Below are 9 crystals of space group Pm-3m that contain sulfur with their Young's modulus and bulk modulus, as calculated in UPET with PET-OMat-S. Unlike the other columns, the mean atomic mass needs no calculation beyond the formula.

| crystal | Young's modulus (GPa) | mean atomic mass (u) | bulk modulus (GPa) |
|---|---|---|---|
| K8SeS3 | 21.7 | 40.66 | 16.52 |
| Na8SeS3 | 35.3 | 29.92 | 22.52 |
| Li8Te3S | 46.6 | 39.20 | 29.97 |
| Ba4Se3S | 54.0 | 102.29 | 36.68 |
| Hg3PbS4 | 58.0 | 117.15 | 62.17 |
| Li8Se3S | 60.2 | 27.04 | 33.12 |
| Al4Te3S | 63.3 | 65.35 | 47.14 |
| Li8SeS3 | 70.9 | 19.22 | 37.97 |
| MgSn3S4 | 74.3 | 63.58 | 60.21 |

Of all crystals in the table, MgSn3S4 has the highest Young's modulus (74.3 GPa) and K8SeS3 the lowest Young's modulus (21.7 GPa). There is a rough trend that the Young's modulus is higher where the bulk modulus is higher. The trend breaks for Hg3PbS4 and Li8SeS3. Hg3PbS4 has a bulk modulus of 62.17 GPa and Li8SeS3 one of 37.97 GPa, yet the Young's modulus is 58.0 GPa for Hg3PbS4 and 70.9 GPa for Li8SeS3, so lower for Hg3PbS4.